### Calculated density of states near the Fermi level and defect formation energy of aluminium vacancies

Here you will find 7 aluminium vacancies with their density of states near the Fermi level and defect formation energy, each value calculated using PBEsol as implemented in CP2K 2026.2.

| crystal | crystal structure | defect | DOS within 0.4 eV of the Fermi level (states/eV per atom) | defect formation energy (eV) |
|---|---|---|---|---|
| Zr6Al2Fe | P-62m | Al vacancy, cell of 26 atoms | 1.12 | 2.60 |
| Al10WMo | P312 | Al vacancy (site 5 of 5), cell of 35 atoms | 0.28 | 1.84 |
| AlB2As2P | P3m1 | Al vacancy (site 2 of 2), cell of 47 atoms | 0.10 | -1.01 |
| CaAl2 | cubic Laves | Al vacancy, cell of 23 atoms | 0.50 | 1.48 |
| TaNbAl6 | C2/m | Al vacancy (next to 8 Al, 3 Nb and 1 Ta), cell of 23 atoms | 0.38 | 2.80 |
| AlRu | CsCl type | Al vacancy, cell of 31 atoms | 0.84 | 4.52 |
| Al3Cu | P-3m1 | Al vacancy (next to 9 Al and 3 Cu), cell of 35 atoms | 0.36 | 0.85 |

The density of states near the Fermi level mostly follows the defect formation energy. Crystals whose defect formation energy is higher generally show a higher density of states near the Fermi level. There are exceptions, the Al vacancy in Al10WMo among them. Its defect formation energy (1.84 eV) is higher than that of the Al vacancy in CaAl2 (1.48 eV), while its density of states near the Fermi level (0.28 states/eV per atom) is lower than that of the Al vacancy in CaAl2 (0.50 states/eV per atom). Of all entries, the Al vacancy in Zr6Al2Fe has the highest density of states near the Fermi level (1.12 states/eV per atom) and the Al vacancy in AlB2As2P has the lowest density of states near the Fermi level (0.10 states/eV per atom).